Elastic constant C33 and volume per atom for a set of crystals of space group I4/mmm

In this exercise we examine 13 crystals of space group I4/mmm. The table reports their elastic constant C33 and volume per atom, each calculated with r2SCAN as implemented in the unnamed plane-wave code.

```
crystal   C33 (GPa)  volume per atom (Å³)
Ta2CuRu         339                15.198
TaGa3           269                15.554
CuPt8           336                14.914
Zr3RuN4         578                11.587
Cr2Al           303                12.351
Sc2AlN3         408                10.488
AlCd2Cu5        144                13.890
NbAl5Ni2        246                13.795
HfTa2C3         675                11.503
Ba3Zr2O7        225                16.089
Zr2HfCN2        531                12.216
Mg               53                22.533
Ti2VCN2         543                 9.334
```

The volume per atom ranges from 9.334 Å³ for Ti2VCN2 to 22.533 Å³ for Mg. A larger volume per atom is generally accompanied by a lower elastic constant C33 in this table. One exception is Ta2CuRu. Its volume per atom of 15.198 Å³ exceeds the 13.795 Å³ of NbAl5Ni2, while its elastic constant C33, at 339 GPa, is higher than that of NbAl5Ni2, at 246 GPa. For the 4 crystals that contain nitrogen, the mean volume per atom amounts to 10.906 Å³, compared with 15.092 Å³ for the remainder of the table.